Point defects in crystals that contain gallium: maximum atomic spin moment and maximum gap near the Fermi level

Listed: 12 point defects in crystals that contain gallium, with their maximum atomic spin moment and maximum gap near the Fermi level from r2SCAN calculations in VASP.

\begin{tabular}{lrrrr}
\hline
crystal & crystal structure & defect & max. spin moment of an atom (μB) & max. gap near the Fermi level (eV) \\
\hline
Ga3InCu4O8 & P2/m & 12.5\% Pd & 0.47 & 0.3 \\
Al2GaInO6 & Cm & F interstitial, cell of 31 atoms & 0.52 & 1.8 \\
Sc2AlGaO6 & R3 & Sc vacancy (site 2 of 2), cell of 39 atoms & 0.58 & 4.2 \\
Ti2GaCuO6 & R3 & Co-doped, cell of 40 atoms & 2.20 & 0.6 \\
Ga3AsN2 & Cmc2\_1 & F interstitial, cell of 37 atoms & 0.28 & 0.6 \\
Ga2In2AsP3 & Cmm2 & P vacancy (site 2 of 2), cell of 31 atoms & 0.11 & 0.5 \\
AlGa2InAs4 & P-4m2 & As vacancy (next to 2 Ga and 2 In), cell of 63 atoms & 0.12 & 0.6 \\
Sc3Ga2InN6 & Cm & Sc vacancy (site 2 of 3), cell of 23 atoms & 0.46 & 1.4 \\
Ga2Ag2Te3S & C2 & As-doped, cell of 32 atoms & 0.24 & 0.6 \\
AgGaS2 & I-42d & As-doped, cell of 32 atoms & 0.26 & 0.9 \\
ScZnGaO4 & R3m & Zn vacancy, cell of 27 atoms & 0.49 & 2.7 \\
MnGa2Se4 & I-4 & 25\% Ge & 4.33 & 0.2 \\
\hline
\end{tabular}

There is no clear relation between the maximum atomic spin moment and the maximum gap near the Fermi level of these crystals. Maximum atomic spin moment: maximum 4.33 μB (MnGa2Se4 with 25% Ge), minimum 0.11 μB (the P vacancy in Ga2In2AsP3).